## Table of density, mean nearest-neighbour distance and formation energy for crystals that contain phosphorus

In the table I have put together the density, mean nearest-neighbour distance and formation energy of 11 crystals that contain phosphorus. I calculated every value myself in VASP 6.6.1 at the r2SCAN level.

```
crystal           density (g/cm³)  mean nearest-neighbour distance (Å)  formation energy (eV/atom)
Rb2PbPBr (Cmmm)             4.164                                3.044                      -0.723
K2PbPBr (Cmmm)              3.698                                2.986                      -0.722
Na2PbPBr (Cmmm)             4.206                                2.818                      -0.597
GaIn3Sb3P (Amm2)            5.410                                2.617                      -0.249
GaIn5As5P (P3m1)            5.356                                2.581                      -0.370
Nb4CoP (P4/mcc)             8.204                                2.553                      -0.460
Ga4SbAsP2 (R3m)             4.875                                2.410                      -0.370
AlGa2In3P6 (Cm)             4.199                                2.409                      -0.450
CdP2 (P2_1/c)               4.113                                2.306                      -0.185
CuP2 (P2_1/c)               4.359                                2.209                      -0.173
AgPS3 (C2/m)                3.526                                2.149                      -0.260
```

The formation energy ranges from -0.723 eV/atom for Rb2PbPBr to -0.173 eV/atom for CuP2. As far as I can see, the mean nearest-neighbour distance tends to be smaller where the formation energy is higher, with some exceptions. For GaIn3Sb3P and AlGa2In3P6, the relation is reversed. The formation energy of GaIn3Sb3P is higher (-0.249 eV/atom against -0.450 eV/atom), but its mean nearest-neighbour distance is larger (2.617 Å against 2.409 Å). The crystals Na2PbPBr -0.597 eV/atom, K2PbPBr -0.722 eV/atom, Rb2PbPBr -0.723 eV/atom differ only in one element, which moves down a group. Along this series the formation energy decreases every time. The 3 crystals that contain lead have a mean formation energy of -0.681 eV/atom, while the others have a mean of -0.315 eV/atom. Calculations like these do not show whether all of these crystals can actually be made, and some of them exist only on paper.